Calculated values (PBE, VASP 6.6.1) of the maximum gap near the Fermi level and maximum atomic spin moment are listed for 7 point defects in crystals that contain aluminium. Before these calculations, the structures had been relaxed with LDA.

| crystal | crystal structure | defect | max. gap near the Fermi level (eV) | max. spin moment of an atom (μB) |
|---|---|---|---|---|
| Al2PN | R3m | P vacancy, cell of 27 atoms | 0.33 | 0.10 |
| AlBAs2 | R3m | As vacancy (next to 1 B), cell of 27 atoms | 0.40 | 0.25 |
| Sc2Al2InN5 | R3m | Zn-doped, cell of 40 atoms | 1.23 | 0.13 |
| ScAlN2 | R3m | C-doped, cell of 28 atoms | 1.55 | 0.35 |
| AlBN2 | P-4m2 | N vacancy, −1.2% biaxial strain in the (001) plane, cell of 63 atoms | 2.02 | 0.13 |
| MgAl2O4 | spinel | Mg vacancy, cell of 27 atoms | 4.98 | 0.37 |
| YAl3O6 | R3 | Al vacancy (site 1 of 3), cell of 39 atoms | 5.03 | 0.35 |

The maximum gap near the Fermi level is largest for the Al vacancy in YAl3O6 (5.03 eV) and smallest for the P vacancy in Al2PN (0.33 eV). Crystals with a larger maximum atomic spin moment mostly have a larger maximum gap near the Fermi level as well. Counterexample: the As vacancy in AlBAs2 and the N vacancy in AlBN2. Maximum atomic spin moment: 0.25 μB and 0.13 μB. Maximum gap near the Fermi level: 0.40 eV and 2.02 eV. So the As vacancy in AlBAs2 has the larger maximum atomic spin moment and yet the smaller maximum gap near the Fermi level. Mean maximum gap near the Fermi level: 1.28 eV for the 4 crystals that contain nitrogen, 3.47 eV for the rest.